For 15 crystals that contain carbon, the table gives density and density of states near the Fermi level as calculated with r2SCAN in the unnamed code. The mean atomic mass is not a result of the calculations but follows directly from the formula.

```
crystal     structure  density (g/cm³)  mean atomic mass (u)  DOS within 0.2 eV of the Fermi level (states/eV per atom)
ZrVC2           P-6m2              5.3                  41.5                                                      0.354
TaWMoC2           R3m             13.4                  97.0                                                      0.481
Ti4Al2CN        P-3m1              4.2                  33.9                                                      0.434
Y2C              R-3m              4.5                  63.3                                                      0.772
SiC              Amm2              3.0                  20.0                                                      0.164
Si3Ge2SnC2       P3m1              4.5                  46.5                                                      0.084
Zr2Nb2CN3        P4mm              7.6                  52.8                                                      0.337
Ni6Cu2C         Fm-3m              8.9                  54.6                                                      0.951
Zr2PC           P-3m1              5.9                  56.4                                                      0.543
NbMo2CN2         P3m1              8.6                  54.1                                                      0.317
Zr2NbCN2        P-3m1              7.3                  52.6                                                      0.304
Si7C               Cm              2.5                  26.1                                                      0.032
Ti2CN            R-3m              5.2                  30.4                                                      0.321
Ti3C2N         I4/mmm              5.1                  30.3                                                      0.250
Si3GeC4            Cm              3.9                  25.6                                                      0.148
```

A tendency is clear: where the density of states near the Fermi level is higher, the mean atomic mass is mostly higher too. Against the trend, the mean atomic mass of Ti4Al2CN (33.9 u) is lower than that of NbMo2CN2 (54.1 u), even though the density of states near the Fermi level of Ti4Al2CN is higher, 0.434 states/eV per atom against 0.317 states/eV per atom.

The same kind of exception occurs for Ni6Cu2C against TaWMoC2. With 0.951 states/eV per atom, Ni6Cu2C has the higher density of states near the Fermi level of the two (0.481 states/eV per atom for TaWMoC2), while its mean atomic mass of 54.6 u is lower than the 97.0 u of TaWMoC2. With 0.951 states/eV per atom, Ni6Cu2C has the highest density of states near the Fermi level in the table, while Si7C has the lowest, 0.032 states/eV per atom.